## Maximum gap near the Fermi level, change in volume per atom and distance to the site's neighbours of point defects in crystals that contain titanium

Here are 6 point defects in crystals that contain titanium. For each one the table gives the maximum gap near the Fermi level, change in volume per atom and distance to the site's neighbours. These are calculated values, from PBE+D3(BJ) runs in GPAW 26.7.0.

```
crystal,crystal structure,defect,max. gap near the Fermi level (eV),change in volume (%),mean distance to neighbours (Å)
TiSnF8,Cmmm,"Bi-doped, cell of 40 atoms",2.00,5.3,2.139
HfTiGe2O8,Pmm2,6.25% Cl,1.35,0.4,2.496
TiPI,P3m1,"Si-doped, cell of 27 atoms",0.52,-1.3,2.525
Hf2TiS6,C2/m,"Bi-doped, cell of 36 atoms",0.52,2.3,2.737
ZrTiI2N2,Pmm2,"Se-doped, cell of 24 atoms",0.46,-1.3,2.722
TiAsCl,P3m1,"Sc-doped, −1% biaxial strain in the (0001) plane, cell of 27 atoms",0.21,1.1,2.582
```

Compare the maximum gap near the Fermi level with the distance to the site's neighbours. In most cases the crystal whose maximum gap near the Fermi level is larger has the smaller distance to the site's neighbours. Bi-doped Hf2TiS6 and Sc-doped TiAsCl break the pattern. With 0.52 eV against 0.21 eV, Bi-doped Hf2TiS6 has the larger maximum gap near the Fermi level. Its distance to the site's neighbours of 2.737 Å is larger than the 2.582 Å of Sc-doped TiAsCl. The largest maximum gap near the Fermi level belongs to Bi-doped TiSnF8, with 2.00 eV. The smallest maximum gap near the Fermi level belongs to Sc-doped TiAsCl, with 0.21 eV.